Crystals of space group P-4m2 compared by minimum direct gap and shear modulus

The following 11 crystals of space group P-4m2 were calculated with LDA, using GPAW. For each crystal the table shows the minimum direct gap and shear modulus.

| crystal | minimum direct gap (eV) | shear modulus (GPa) |
|---|---|---|
| CsRbMgSe2 | 1.73 | 10.9 |
| SiSnC2 | 2.09 | 127.6 |
| ZnCdSe2 | 0.70 | 22.6 |
| ZnCdTe2 | 0.87 | 20.2 |
| InAlSb2 | 0.61 | 26.3 |
| Cd2TeSe | 0.36 | 16.0 |
| Al3InSb4 | 1.05 | 28.3 |
| GaInP2 | 0.93 | 41.9 |
| Al2AsP | 1.30 | 44.2 |
| MgZnS2 | 2.58 | 25.5 |
| SiGe3 | 0.55 | 54.9 |

Looking at the minimum direct gap column, the largest value is 2.58 eV for MgZnS2 and the smallest is 0.36 eV for Cd2TeSe. In this table there is no clear relation between the shear modulus and the minimum direct gap. The mean minimum direct gap is 0.64 eV for the 3 crystals that contain cadmium and 1.35 eV for all others.